Here are 10 crystals that contain tin. We calculated their band gap and effective electron mass with PBE, using CP2K. Structures first, then these numbers. The structures were relaxed with r2SCAN.

| crystal | band gap (eV) | electron mass (mₑ) |
|---|---|---|
| Ge2SnTe2Se (P3m1) | 0.4 | 0.290 |
| WSnO5 (Pmn2_1) | 0.8 | 0.751 |
| KSn2BiO6 (Fm-3m) | 1.0 | 0.256 |
| Ge2SnN4 (P2_1/m) | 1.3 | 0.199 |
| Ca2TiSnO6 (P4/mmm) | 1.8 | 0.653 |
| Ti2SnPb3O9 (Cm) | 2.2 | 1.329 |
| ZrHfSnPb3O9 (Pm) | 2.7 | 0.367 |
| SrHfSnPbO6 (Pmmm) | 3.3 | 0.496 |
| BaSrHfSnO6 (Pmmm) | 3.4 | 0.351 |
| BaSrHfSnO6 (P4_2/m) | 4.1 | 0.374 |

- The effective electron mass runs from 0.199 mₑ for Ge2SnN4 up to 1.329 mₑ for Ti2SnPb3O9.
- In this set of crystals, the effective electron mass and the band gap don't show a clear connection.
- There are 3 crystals here that contain lead. On average their effective electron mass is 0.731 mₑ, against 0.411 mₑ for the remaining ones.